**Calculated mean nearest-neighbour distance and work function for films that contain silicon**

None of the numbers in this table were measured. They are the mean nearest-neighbour distance and work function of 12 films that contain silicon, computed with r2SCAN in VASP.

```
crystal	crystal structure	film	mean nearest-neighbour distance (Å)	work function (eV)
FeSi2(110)	fluorite	9.4 Å	2.29	4.817
ZrSiSe(100)	P4/nmm	3.6 Å	2.54	4.735
NiPdSiGe(100)	Pmn2_1	6.7 Å	2.32	4.610
NiRuSi2(100)	P2_1	13.8 Å	2.36	4.360
ZrTiSi4(001)	C2/m	21.7 Å	2.50	4.281
VWSi2Ge2(110)	P4/mmm	6.8 Å	2.53	4.264
Ta2NbSi6(001)	C222	19.7 Å	2.58	4.186
W2MoSi6(001)	C222	19.8 Å	2.52	4.164
MoSi2(0001)	P6_222	8.8 Å	2.49	4.076
YbSi(001)	Cmcm	9.6 Å	2.72	3.527
SrSi2(110)	I4_1/amd	14.0 Å	2.61	3.317
BaSi2(11-20)	CdI2 type	10.1 Å	2.73	2.982
```

Of all the crystals in the table, BaSi2(11-20) has the largest mean nearest-neighbour distance, at 2.73 Å, and FeSi2(110) has the smallest, at 2.29 Å. The work function and the mean nearest-neighbour distance are broadly linked in an inverse way, in that crystals with a larger work function mostly show a smaller mean nearest-neighbour distance. One exception is ZrSiSe(100). Its work function of 4.735 eV is larger than the 4.076 eV of MoSi2(0001), but its mean nearest-neighbour distance, at 2.54 Å, is larger than that of MoSi2(0001), at 2.49 Å.